# Computed volume per atom and bulk modulus of crystals of space group P4/mmm

The table below lists the volume per atom and bulk modulus of 9 crystals of space group P4/mmm, calculated with PBE in GPAW. The mean atomic mass is not a result of the calculations. It follows directly from the formula.

```
crystal,volume per atom (Å³),bulk modulus (GPa),mean atomic mass (u)
Al5Co,14.9,99.1,32.31
LiAgBrCl,21.9,35.0,57.54
NaCuBr2,23.0,32.0,61.59
LiAlAg2,16.0,68.4,62.42
Mg2CdPI2Cl,27.0,41.8,68.75
GeAs,20.1,73.9,73.78
ZrHfSi2,19.4,117.3,81.47
LiBi,24.0,35.7,107.96
AgAu,18.0,114.8,152.42
```

Of the crystals listed, Mg2CdPI2Cl has the largest volume per atom, at 27.0 Å³, while Al5Co has the smallest, at 14.9 Å³. Crystals with a higher bulk modulus tend to have a smaller volume per atom, although the trend is not strict. Compare Mg2CdPI2Cl with LiAgBrCl. The bulk modulus is 41.8 GPa for Mg2CdPI2Cl and 35.0 GPa for LiAgBrCl, so it is higher for Mg2CdPI2Cl, yet the volume per atom of Mg2CdPI2Cl, 27.0 Å³, is larger than the 21.9 Å³ of LiAgBrCl.

It is usual for PBE to overestimate volumes slightly, with correspondingly low densities.